The table lists the minimum direct gaps of 7 crystals that contain bromine, calculated with PBEsol0 in the unnamed code. The crystal structures were relaxed with PBEsol before these calculations. Unlike the other columns, the mean atomic mass is fixed by the formula alone.

| crystal | mean atomic mass (u) | minimum direct gap (eV) |
|---|---|---|
| Li5BrCl4 (I4/mmm) | 25.6 | 7.958 |
| Na5BrCl4 (I4/mmm) | 33.7 | 6.647 |
| Cu5BrCl4 (I4/mmm) | 53.9 | 4.277 |
| Ag5BrCl4 (I4/mmm) | 76.1 | 4.444 |
| Cs3RbI2Br2 (R-3m) | 112.2 | 5.516 |
| Au5BrCl4 (I4/mmm) | 120.7 | 2.835 |
| TlBr (rock salt) | 142.1 | 3.117 |

Of all entries, Li5BrCl4 has the largest minimum direct gap (7.958 eV) and Au5BrCl4 the smallest minimum direct gap (2.835 eV). Compared pair by pair, the crystal whose minimum direct gap is larger usually has the lower mean atomic mass. The tendency does not hold for Cs3RbI2Br2 and Cu5BrCl4. Although Cs3RbI2Br2 has a larger minimum direct gap (5.516 eV against 4.277 eV), its mean atomic mass of 112.2 u is higher than the 53.9 u of Cu5BrCl4. The series Cu5BrCl4 4.277 eV, Ag5BrCl4 4.444 eV, Au5BrCl4 2.835 eV changes only one element down a group. The minimum direct gap rises at some steps and falls at others.